### Crystals with the hcp structure: density and lattice parameter a

The values below are calculated with SevenNet-0 in SevenNet and cover the density and lattice parameter a of 8 crystals with the hcp structure.

| crystal | density (g/cm³) | a (Å) |
|---|---|---|
| Na | 1.02 | 3.758 |
| La | 6.22 | 3.743 |
| In | 6.89 | 3.478 |
| Mg | 1.76 | 3.191 |
| Li | 0.57 | 3.055 |
| Ti | 4.57 | 2.925 |
| Os | 21.99 | 2.760 |
| V | 6.11 | 2.618 |

Knowing the density of a crystal here says little about its lattice parameter a.